The following 12 crystals of space group Cmmm were calculated with PBEsol. The program was the unnamed code. The table shows their electron mean free path at 300 K and density.

| crystal | electron mean free path at 300 K (nm) | density (g/cm³) |
|---|---|---|
| Al7Cu | 13 | 3.39 |
| Ti4C3 | 9 | 4.80 |
| ZrTi3C4 | 18 | 5.52 |
| Al3NiRu2 | 30 | 7.43 |
| Al4Ni3Pt | 13 | 8.03 |
| In3Ni2Cu | 17 | 8.49 |
| Nb3Pd | 5 | 9.59 |
| Al3PtRu2 | 38 | 9.88 |
| TiTaMo4 | 15 | 10.83 |
| ZrHf3C4 | 23 | 11.34 |
| TaNbMo2 | 14 | 11.85 |
| TaMo | 13 | 14.06 |

No clear connection between the density and the electron mean free path at 300 K can be seen here. At the top of the range lies TaMo, with a density of 14.06 g/cm³. At the bottom lies Al7Cu, with 3.39 g/cm³.